### Outward shift of the neighbours and maximum shift of a host atom of point defects in crystals that contain arsenic

In the table below, 11 point defects in crystals that contain arsenic are listed together with their outward shift of the neighbours and maximum shift of a host atom, which were calculated with r2SCAN using VASP.

<table>
<tr><th>crystal</th><th>crystal structure</th><th>defect</th><th>mean outward shift of neighbours (Å)</th><th>max. shift of a host atom (Å)</th></tr>
<tr><td>Al3GaBiAs3</td><td>R3m</td><td>Al vacancy (next to 1 As and 3 Bi), cell of 31 atoms</td><td>-0.30</td><td>0.360</td></tr>
<tr><td>B6AsP5</td><td>Cm</td><td>P vacancy (site 4 of 5), cell of 35 atoms</td><td>0.14</td><td>0.176</td></tr>
<tr><td>Al3Ga2As5</td><td>R3m</td><td>Al vacancy (site 2 of 3), cell of 29 atoms</td><td>-0.18</td><td>0.183</td></tr>
<tr><td>AlIn5As6</td><td>P3m1</td><td>In vacancy (site 4 of 5), cell of 35 atoms</td><td>-0.32</td><td>0.360</td></tr>
<tr><td>HfNi4As2</td><td>P4_2/mnm</td><td>Ni-on-Hf antisite, cell of 28 atoms</td><td>-0.02</td><td>0.277</td></tr>
<tr><td>B3AsP2</td><td>Pmm2</td><td>B vacancy (site 3 of 4), cell of 23 atoms</td><td>0.04</td><td>0.072</td></tr>
<tr><td>AlGa5As6</td><td>P3m1</td><td>Ga vacancy (site 2 of 5), cell of 35 atoms</td><td>-0.16</td><td>0.194</td></tr>
<tr><td>LiMgAs</td><td>half-Heusler</td><td>Mg-on-Li antisite, cell of 24 atoms</td><td>-0.01</td><td>0.056</td></tr>
<tr><td>AlGa2As3</td><td>Imm2</td><td>Al-on-Ga antisite, cell of 30 atoms</td><td>0.00</td><td>0.003</td></tr>
<tr><td>Al4Ga2As3P3</td><td>Pm</td><td>Al vacancy (site 2 of 4), cell of 23 atoms</td><td>-0.04</td><td>0.157</td></tr>
<tr><td>GaInAs2</td><td>R3m</td><td>As-on-In antisite, cell of 28 atoms</td><td>-0.02</td><td>0.103</td></tr>
</table>

Crystals with a larger outward shift of the neighbours mostly have a smaller maximum shift of a host atom. The P vacancy in B6AsP5 and the Mg-on-Li antisite in LiMgAs run against this tendency. Although the P vacancy in B6AsP5 has the larger outward shift of the neighbours (0.14 Å, compared with -0.01 Å for the Mg-on-Li antisite in LiMgAs), its maximum shift of a host atom of 0.176 Å is larger than the 0.056 Å of the Mg-on-Li antisite in LiMgAs. The P vacancy in B6AsP5 is found to have the largest outward shift of the neighbours in the table (0.14 Å), while the In vacancy in AlIn5As6 has the smallest (-0.32 Å).